# Calculated lattice parameter a and minimum direct gap for a set of crystals with the wurtzite structure

Here we give the lattice parameter a and minimum direct gap for 10 crystals with the wurtzite structure. These are calculated values, obtained with WC in GPAW 26.7.0.

```
crystal  a (Å)  minimum direct gap (eV)
CdTe      4.57                     0.69
AlSb      4.34                     0.98
CdSe      4.30                     0.51
CuI       4.21                     1.16
CdS       4.12                     1.06
AlAs      4.01                     1.70
ZnS       3.78                     2.13
SnC       3.55                     0.94
BAs       3.36                     2.15
GaN       3.23                     1.72
```

The largest lattice parameter a in the table, 4.57 Å, is found for CdTe. At the other end, GaN has the smallest lattice parameter a, 3.23 Å. Crystals with a larger minimum direct gap tend to have a smaller lattice parameter a, though not without exceptions. Compare CuI and SnC. The minimum direct gap of CuI (1.16 eV) is larger than that of SnC (0.94 eV), but the lattice parameter a of CuI (4.21 Å) is larger than that of SnC (3.55 Å).